# Net spin moments per atom in a set of crystals that contain nickel

The following table holds calculated values. It gives the net spin moments per atom for 10 crystals that contain nickel. The calculations used PBEsol in Quantum ESPRESSO 7.5. The formula of each crystal gives its mean atomic mass. No calculation is involved in that value.

<table>
<tr><th>crystal</th><th>structure</th><th>net moment per atom (μB)</th><th>mean atomic mass (u)</th></tr>
<tr><td>CrNiO4</td><td>Cmcm</td><td>0.3</td><td>29</td></tr>
<tr><td>ZnNi2O4</td><td>Imma</td><td>0.1</td><td>35</td></tr>
<tr><td>ZnNiO2</td><td>R-3m</td><td>0.5</td><td>39</td></tr>
<tr><td>CrNi3</td><td>I4/mmm</td><td>0.3</td><td>57</td></tr>
<tr><td>FeNi</td><td>CsCl type</td><td>1.7</td><td>57</td></tr>
<tr><td>Co2NiCu2</td><td>R3m</td><td>0.7</td><td>61</td></tr>
<tr><td>MnCoNi5Pd</td><td>Pmm2</td><td>1.1</td><td>64</td></tr>
<tr><td>Mn2Ni5Pt</td><td>P4/mmm</td><td>1.2</td><td>75</td></tr>
<tr><td>Co4NiCu2Pt</td><td>P2/m</td><td>1.0</td><td>77</td></tr>
<tr><td>Fe2NiIr</td><td>P2/m</td><td>1.4</td><td>91</td></tr>
</table>

The table shows a tendency. The mean atomic mass mostly grows with the net spin moment per atom. FeNi and Co4NiCu2Pt form an exception. FeNi has the larger net spin moment per atom of the two, with 1.7 μB against 1.0 μB. Its mean atomic mass, however, is lower, with 57 u against 77 u. Among these crystals, the net spin moment per atom is largest for FeNi (1.7 μB). It is smallest for ZnNi2O4 (0.1 μB). 3 crystals in the table contain oxygen. Their mean net spin moment per atom is 0.3 μB. The mean for the other crystals is 1.1 μB.